Calculations with MACE-MPA-0 in MACE gave the volume per atom, elastic constant C44 and elastic constant C12 listed here for 12 crystals that contain manganese.

| crystal | structure | volume per atom (Å³) | C44 (GPa) | C12 (GPa) |
|---|---|---|---|---|
| Mn2FeNi | P4/mmm | 12.017 | 130.44 | 98.70 |
| Mn2CoNi | P4/mmm | 12.269 | 127.44 | 142.95 |
| MnZnAlCu | P4mm | 13.190 | 90.32 | 54.02 |
| V5Mn5Si6 | P31m | 12.451 | 89.46 | 124.83 |
| Sr2HfMnO6 | P4/mmm | 13.004 | 85.45 | 74.67 |
| MnCo3 | P-6m2 | 10.716 | 77.66 | 148.03 |
| LaMn2Ge2C | P4/mmm | 15.211 | 54.81 | 77.41 |
| MnFeSi4 | I422 | 12.547 | 46.77 | 99.13 |
| MgMn2GaNi4 | R-3m | 12.685 | 41.89 | 100.98 |
| LaMg2Mn | P4/mmm | 23.479 | 41.87 | 18.37 |
| MnFe2Pd | P-6m2 | 12.492 | 36.46 | 119.63 |
| Mn2NiPdSb2 | R3m | 18.738 | 35.76 | 71.60 |

Where the elastic constant C12 was higher, the volume per atom was usually smaller. This did not hold for MnFe2Pd and Mn2FeNi. MnFe2Pd had a higher elastic constant C12 (119.63 GPa, against 98.70 GPa for Mn2FeNi), and yet its volume per atom was larger: 12.492 Å³ against 12.017 Å³. At the top of the range in volume per atom stood LaMg2Mn with 23.479 Å³, and at the bottom MnCo3 with 10.716 Å³.